# Computed mean nearest-neighbour distance and bulk modulus of selected crystals of three elements

For 11 crystals of three elements, the table reports the mean nearest-neighbour distance and bulk modulus, computed at the PBE+D3(BJ) level in SIESTA 5.4.2. The column of mean atomic mass is computed from composition, not from the calculations.

\begin{tabular}{lrrr}
\hline
crystal & mean atomic mass (u) & mean nearest-neighbour distance (Å) & bulk modulus (GPa) \\
\hline
MgGeN2 (P3m1) & 31.24 & 1.897 & 122.8 \\
MgSnN2 (P3m1) & 42.76 & 2.067 & 111.7 \\
Mg3GeO4 (Cmmm) & 26.19 & 2.151 & 140.1 \\
Mg3CdO4 (Pm-3m) & 31.17 & 2.210 & 146.0 \\
MgCu2Se2 (P-4m2) & 61.87 & 2.509 & 74.4 \\
Cd2TeSe (R3m) & 107.85 & 2.681 & 47.0 \\
Hg2TeSe (P3m1) & 151.94 & 2.729 & 51.9 \\
Sr3PbO (Pm-3m) & 97.21 & 2.784 & 47.0 \\
HgCdTe2 (P-4m2) & 142.05 & 2.810 & 50.2 \\
Cs2CdCl4 (I4/mmm) & 74.29 & 2.858 & 22.4 \\
K4IF3 (Pm-3m) & 42.54 & 3.049 & 21.6 \\
\hline
\end{tabular}

Mg3CdO4 shows the highest bulk modulus in the set, 146.0 GPa, while K4IF3 shows the lowest, 21.6 GPa. As a tendency, the mean nearest-neighbour distance is smaller for crystals whose bulk modulus is higher. Mg3CdO4 and MgGeN2 run against the tendency: with a bulk modulus of 146.0 GPa against 122.8 GPa, Mg3CdO4 has the higher bulk modulus, whereas its mean nearest-neighbour distance, 2.210 Å against 1.897 Å, is larger. Averaged over the 5 crystals that contain magnesium, the bulk modulus is 119.0 GPa, while the remaining crystals average 40.0 GPa.